# Calculated density of states near the Fermi level, maximum shift of a host atom and outward shift of the neighbours for point defects in crystals that contain aluminium

Below are the density of states near the Fermi level, maximum shift of a host atom and outward shift of the neighbours for 20 point defects in crystals that contain aluminium, calculated with PBEsol as implemented in VASP.

```
crystal      crystal structure                                                                                                   defect  DOS within 0.4 eV of the Fermi level (states/eV per atom)  max. shift of a host atom (Å)  mean outward shift of neighbours (Å)
AlInSbN                   P3m1                                                                      Al-on-Sb antisite, cell of 36 atoms                                                      0.236                          0.217                                -0.105
Al8Si3C3                  C2/m                                                               Si vacancy (7-fold site), cell of 27 atoms                                                      0.265                          0.401                                -0.213
AlCu3               Cu3Au type                                                                             Al vacancy, cell of 31 atoms                                                      0.296                          0.043                                -0.035
Al2CoIr                 P4/mmm                                                                      Ir-on-Co antisite, cell of 32 atoms                                                      0.299                          0.047                                 0.047
ZrAl3                   I4/mmm                                                                             Zr vacancy, cell of 31 atoms                                                      0.307                          0.130                                -0.053
TiTaAl12Mo2             I4/mmm                                                                      Ta-on-Mo antisite, cell of 32 atoms                                                      0.311                          0.019                                 0.009
ZrAl6W                    C2/m  Zr-on-Al antisite (next to 8 Al, 3 W and 1 Zr), +1% biaxial strain in the (001) plane, cell of 24 atoms                                                      0.372                          0.196                                 0.041
Li2AlPd                  F-43m                                                                             Al vacancy, cell of 63 atoms                                                      0.374                          0.689                                -0.226
TiNbAlC                  P-6m2                                                                             Ti vacancy, cell of 31 atoms                                                      0.381                          0.072                                 0.070
Al2Pt             antifluorite                                                                             Al vacancy, cell of 23 atoms                                                      0.416                          0.061                                 0.061
AlRe2                   I4/mmm                                                                      Al-on-Re antisite, cell of 27 atoms                                                      0.428                          0.112                                 0.014
TiTaAl6                   Cmmm                                                               Al vacancy (site 1 of 3), cell of 31 atoms                                                      0.432                          0.050                                -0.018
Al4CuRu                   I422                                                                      Cu-on-Ru antisite, cell of 24 atoms                                                      0.463                          0.082                                 0.005
TiAl3                     Cmmm                                                                      Al-on-Ti antisite, cell of 36 atoms                                                      0.556                          0.085                                 0.015
Ti3Al5                    Pmmm                                                        Ti-on-Al antisite (site 1 of 4), cell of 32 atoms                                                      0.664                          0.043                                -0.013
TiNbAl5Cu               P4/mmm                                                                             Cu vacancy, cell of 31 atoms                                                      0.707                          0.054                                -0.002
AlPtMo6                   Pm-3                                                                             Mo vacancy, cell of 31 atoms                                                      0.754                          0.146                                -0.016
Al2CoRu                Heusler                                                                             Al vacancy, cell of 31 atoms                                                      0.865                          0.110                                -0.050
Ti2AlCu                   Pmmm                                                                      Ti-on-Al antisite, cell of 32 atoms                                                      0.990                          0.039                                 0.006
Zr2Al                 P6_3/mmc                                                                             Al vacancy, cell of 35 atoms                                                      1.008                          0.353                                -0.041
```

The density of states near the Fermi level spans from 0.236 states/eV per atom for the Al-on-Sb antisite in AlInSbN up to 1.008 states/eV per atom for the Al vacancy in Zr2Al. The maximum shift of a host atom does not follow the density of states near the Fermi level in any clear way in this set. For the Al vacancy in Li2AlPd and the Ti vacancy in TiNbAlC the density of states near the Fermi level is practically the same (0.374 states/eV per atom and 0.381 states/eV per atom), whereas the maximum shift of a host atom comes out at 0.689 Å and 0.072 Å respectively.